**The minimum direct gap and mean nearest-neighbour distance of crystals that contain oxygen**

Here we have 10 crystals that contain oxygen. For each one the table gives the minimum direct gap and mean nearest-neighbour distance. These are calculated values, from r2SCAN+rVV10 runs in VASP.

```
crystal,minimum direct gap (eV),mean nearest-neighbour distance (Å)
PdGeO3 (C2/m),1.115,1.83
ZnO (P4_2/mnm),1.154,1.94
PdO2 (CdI2 type),1.610,2.01
SnO2 (P4_2/nmc),1.834,2.02
SnO2 (Pbcn),2.101,2.03
Hf2GeSnO8 (Immm),2.708,1.97
TiO2 (Pbcn),3.001,1.88
ScBiO3 (R3c),3.570,2.11
HfO2 (P4_2/nmc),5.332,2.05
BAsO4 (I-4),5.774,1.51
```

In this set, ScBiO3 has the largest mean nearest-neighbour distance: 2.11 Å. BAsO4 lies at the other end, with 1.51 Å. Now compare mean nearest-neighbour distance and minimum direct gap. In this table there is no clear relation between them.